I ran r2SCAN calculations in VASP on 9 crystals that contain cadmium, and the table below collects their Young's modulus, maximum zone-centre phonon frequency without LO shift and effective electron mass.

| crystal | structure | Young's modulus (GPa) | max. phonon at Γ, no LO shift (cm⁻¹) | electron mass (mₑ) |
|---|---|---|---|---|
| TiCdN2 | I-42d | 133.7 | 795.02 | 0.728 |
| CdSO4 | Cmcm | 76.9 | 1199.01 | 0.436 |
| Be2Cd3Se4S | I-4m2 | 62.5 | 507.91 | 0.157 |
| TiCdCu2Se4 | I-42m | 47.3 | 325.61 | 0.862 |
| CdS | wurtzite | 46.6 | 296.52 | 0.156 |
| Cd2SeS | P-4m2 | 44.0 | 249.80 | 0.119 |
| CdSe | wurtzite | 40.6 | 184.90 | 0.097 |
| RbCdBr3 | cubic perovskite | 34.5 | 161.27 | 0.190 |
| CsKCdSe2 | P-4m2 | 22.4 | 142.36 | 0.293 |

The Young's modulus is highest for TiCdN2 and lowest for CsKCdSe2, at 133.7 GPa and 22.4 GPa respectively. On the whole, the Young's modulus follows the maximum zone-centre phonon frequency without LO shift: a higher maximum zone-centre phonon frequency without LO shift mostly comes with a higher Young's modulus. I note an exception in CdSO4 and TiCdN2. The maximum zone-centre phonon frequency without LO shift is 1199.01 cm⁻¹ for CdSO4 and 795.02 cm⁻¹ for TiCdN2, and the Young's modulus is 76.9 GPa and 133.7 GPa, so the Young's modulus of CdSO4 is lower. Caveat: calculations of this kind say nothing about whether all of these crystals can be made, and some have only been described on paper.